## Calculated mean nearest-neighbour distance and net spin moment per atom for a set of sheets that contain antimony

GPAW calculations with PBEsol give the mean nearest-neighbour distance and net spin moment per atom of the 8 sheets that contain antimony listed here.

```
crystal    mean nearest-neighbour distance (Å)  net moment per atom (μB)
CrSbS3                                    2.39                     0.600
CrSbS4                                    2.39                     0.439
Mn2SbPSe6                                 2.41                     0.797
Fe2SbCl                                   2.46                     1.232
MnBiSbS4                                  2.62                     0.714
MnBiSbSe4                                 2.74                     0.714
FeBiSbTe4                                 2.89                     0.547
MnBiSbTe4                                 2.93                     0.714
```

Among these crystals, Fe2SbCl shows the largest net spin moment per atom and CrSbS4 the smallest, with 1.232 μB and 0.439 μB. Mean nearest-neighbour distance and net spin moment per atom show no clear relation in this table. A mean net spin moment per atom of 0.584 μB holds for the 3 crystals that contain sulfur, compared with 0.801 μB for the others.